## Calculated electron affinity, mean nearest-neighbour distance and ionisation energy, films with (10-10) faces that contain fluorine

Here we collect electron affinity, mean nearest-neighbour distance and ionisation energy of 6 films with (10-10) faces that contain fluorine, each value calculated with PBEsol using the unnamed code.

```
crystal         crystal structure    film  electron affinity (eV)  mean nearest-neighbour distance (Å)  ionisation energy (eV)
ZnSnF6(10-10)                 R-3   7.6 Å                    6.33                               1.9330                     8.5
ThNa2F6(10-10)              P-62m  10.4 Å                    1.38                               2.2657                     7.9
K2TiF6(10-10)               P-3m1  14.8 Å                    2.49                               2.0687                     7.4
Ca2PbF6(10-10)              P-3m1  13.7 Å                    1.86                               2.2955                     6.6
CrF3(10-10)                  R-3c   4.3 Å                    6.00                               1.8535                     7.0
SrCa2F6(10-10)              P-3m1  13.6 Å                    1.29                               2.2855                     7.1
```

The electron affinity and the mean nearest-neighbour distance tend to move in opposite directions: a larger electron affinity usually comes with a smaller mean nearest-neighbour distance. Compare ZnSnF6(10-10) with CrF3(10-10): the electron affinity of ZnSnF6(10-10) is larger (6.33 eV against 6.00 eV), and still its mean nearest-neighbour distance is larger, at 1.9330 Å against 1.8535 Å. The electron affinity spans from 1.29 eV for SrCa2F6(10-10) to 6.33 eV for ZnSnF6(10-10).